# Results for films that contain indium: surface energy and mean nearest-neighbour distance

Listed below are 11 films that contain indium together with their surface energy and mean nearest-neighbour distance, as calculated with CHGNet 0.3.0 using the chgnet package.

```json
[
  {"crystal": "AlGaIn2N4(11-20)", "crystal structure": "P3m1", "film": "6.7 Å", "surface energy (J/m²)": 0.8, "mean nearest-neighbour distance (Å)": 1.94},
  {"crystal": "AlInSbN(11-20)", "crystal structure": "P3m1", "film": "3.9 Å", "surface energy (J/m²)": 0.3, "mean nearest-neighbour distance (Å)": 2.08},
  {"crystal": "NaInO2(10-10)", "crystal structure": "R-3m", "film": "5.7 Å", "surface energy (J/m²)": 1.3, "mean nearest-neighbour distance (Å)": 2.15},
  {"crystal": "ScInN2(110)", "crystal structure": "P4/mmm", "film": "6.8 Å", "surface energy (J/m²)": 0.3, "mean nearest-neighbour distance (Å)": 2.22},
  {"crystal": "InN(001)", "crystal structure": "rock salt", "film": "7.0 Å", "surface energy (J/m²)": 0.2, "mean nearest-neighbour distance (Å)": 2.26},
  {"crystal": "CuInS2(110)", "crystal structure": "I-42d", "film": "5.9 Å", "surface energy (J/m²)": 0.2, "mean nearest-neighbour distance (Å)": 2.29},
  {"crystal": "In3AsP2(100)", "crystal structure": "Imm2", "film": "4.2 Å", "surface energy (J/m²)": 0.2, "mean nearest-neighbour distance (Å)": 2.50},
  {"crystal": "AlIn2SbP2(010)", "crystal structure": "Imm2", "film": "10.7 Å", "surface energy (J/m²)": 0.2, "mean nearest-neighbour distance (Å)": 2.50},
  {"crystal": "InP(110)", "crystal structure": "zinc blende", "film": "8.3 Å", "surface energy (J/m²)": 0.2, "mean nearest-neighbour distance (Å)": 2.51},
  {"crystal": "GaIn4As5(100)", "crystal structure": "Imm2", "film": "4.3 Å", "surface energy (J/m²)": 0.2, "mean nearest-neighbour distance (Å)": 2.53},
  {"crystal": "GaInSbAs(11-20)", "crystal structure": "R3m", "film": "4.3 Å", "surface energy (J/m²)": 0.2, "mean nearest-neighbour distance (Å)": 2.54}
]
```

The largest mean nearest-neighbour distance in the table belongs to GaInSbAs(11-20) (2.54 Å), the smallest to AlGaIn2N4(11-20) (1.94 Å). Crystals with a larger mean nearest-neighbour distance tend to have a lower surface energy. The comparison of NaInO2(10-10) with AlGaIn2N4(11-20) departs from the trend: the mean nearest-neighbour distance is 2.15 Å for NaInO2(10-10) and 1.94 Å for AlGaIn2N4(11-20), but the surface energy is 1.3 J/m² and 0.8 J/m², so NaInO2(10-10) has the higher value.